**Table of maximum zone-centre phonon frequency without LO shift, lattice parameter a and c-axis Drude plasma energy: crystals of space group I4/mmm that contain tungsten**

This table holds the maximum zone-centre phonon frequency without LO shift, lattice parameter a and c-axis Drude plasma energy of 9 crystals of space group I4/mmm that contain tungsten, calculated with r2SCAN in the unnamed code.

```
crystal,"max. phonon at Γ, no LO shift (cm⁻¹)",a (Å),c-axis Drude plasma energy (eV)
WMo2,267.40,3.157,8.06
W2Mo,257.22,3.159,7.73
W2Mo3,249.38,3.157,7.61
NbW2,252.10,3.203,6.47
TaW2,213.23,3.199,6.14
TiW2,265.20,3.163,4.39
CuRuW2,235.01,3.803,4.06
Al3W2,365.36,3.337,3.63
Pt2W,178.20,3.356,1.98
```

The c-axis Drude plasma energy ranges from 1.98 eV for Pt2W to 8.06 eV for WMo2. As a rule in this table, a higher c-axis Drude plasma energy goes together with a smaller lattice parameter a. An exception is NbW2: its c-axis Drude plasma energy is higher than that of TiW2 (6.47 eV against 4.39 eV), yet its lattice parameter a is larger (3.203 Å against 3.163 Å).